# Table of band gaps for crystals that contain scandium

Listed here are band gaps for 14 crystals that contain scandium. They were obtained from calculations with VASP 6.6.1 at the rSCAN level. All calculations used geometries relaxed beforehand with LDA. Unlike the other columns, the mean atomic mass is obtained from the formula and not computed.

```json
[
  {"crystal": "ScGa3O6 (R3)", "mean atomic mass (u)": 35.01, "band gap (eV)": 4.3},
  {"crystal": "ScGaIn2O6 (R3)", "mean atomic mass (u)": 44.03, "band gap (eV)": 3.2},
  {"crystal": "ScTaO4 (P-4m2)", "mean atomic mass (u)": 48.32, "band gap (eV)": 3.0},
  {"crystal": "ScIn3O6 (R3)", "mean atomic mass (u)": 48.54, "band gap (eV)": 2.9},
  {"crystal": "Sc2SeO2 (I4/mmm)", "mean atomic mass (u)": 40.18, "band gap (eV)": 1.6},
  {"crystal": "Sc2Al3GaN6 (P3m1)", "mean atomic mass (u)": 27.05, "band gap (eV)": 1.4},
  {"crystal": "ScNbCo2Sb2 (R3m)", "mean atomic mass (u)": 83.21, "band gap (eV)": 1.1},
  {"crystal": "ScAlN2 (P4/mmm)", "mean atomic mass (u)": 24.99, "band gap (eV)": 1.1},
  {"crystal": "YScN2 (P4/mmm)", "mean atomic mass (u)": 40.47, "band gap (eV)": 0.3},
  {"crystal": "ScN (rock salt)", "mean atomic mass (u)": 29.48, "band gap (eV)": 0.2},
  {"crystal": "Li5ScTeN2 (P4/mmm)", "mean atomic mass (u)": 26.14, "band gap (eV)": 0.0},
  {"crystal": "ScCoSi (Pnma)", "mean atomic mass (u)": 43.99, "band gap (eV)": 0.0},
  {"crystal": "ScMn2CrN (P4/mmm)", "mean atomic mass (u)": 44.17, "band gap (eV)": 0.0},
  {"crystal": "ScNbCo2Sn2 (R3m)", "mean atomic mass (u)": 82.19, "band gap (eV)": 0.0}
]
```

Sorting the crystals by band gap gives no systematic ordering of the mean atomic mass. The 5 crystals that contain oxygen have a mean band gap of 3.0 eV. For the others the mean is 0.5 eV.